Comparison of density of states near the Fermi level, degree of spin polarisation near the Fermi level and maximum atomic spin moment across crystals of space group R-3m that contain iron

Listed below are 6 crystals of space group R-3m that contain iron with their density of states near the Fermi level, degree of spin polarisation near the Fermi level and maximum atomic spin moment. All values were computed with LDA (VWN) using FLEUR MaX-R8.1. The structures used here are those obtained by relaxation with PBE.

```json
[
  {"crystal": "Sc2Al3Fe", "DOS within 0.2 eV of the Fermi level (states/eV per atom)": 0.958, "degree of spin polarisation (%)": 16, "max. spin moment of an atom (μB)": 1.55},
  {"crystal": "Lu2Al3Fe", "DOS within 0.2 eV of the Fermi level (states/eV per atom)": 0.843, "degree of spin polarisation (%)": 23, "max. spin moment of an atom (μB)": 1.81},
  {"crystal": "Y2Al3Fe", "DOS within 0.2 eV of the Fermi level (states/eV per atom)": 0.892, "degree of spin polarisation (%)": 26, "max. spin moment of an atom (μB)": 2.02},
  {"crystal": "La2Al3Fe", "DOS within 0.2 eV of the Fermi level (states/eV per atom)": 0.960, "degree of spin polarisation (%)": 35, "max. spin moment of an atom (μB)": 2.28},
  {"crystal": "FeNi", "DOS within 0.2 eV of the Fermi level (states/eV per atom)": 0.961, "degree of spin polarisation (%)": 53, "max. spin moment of an atom (μB)": 2.48},
  {"crystal": "FePd", "DOS within 0.2 eV of the Fermi level (states/eV per atom)": 0.935, "degree of spin polarisation (%)": 69, "max. spin moment of an atom (μB)": 2.92}
]
```

The order of the crystals by degree of spin polarisation near the Fermi level matches their order by maximum atomic spin moment without exception. No crystal in the table exceeds the maximum atomic spin moment of FePd, which is 2.92 μB. None falls below that of Sc2Al3Fe, which is 1.55 μB.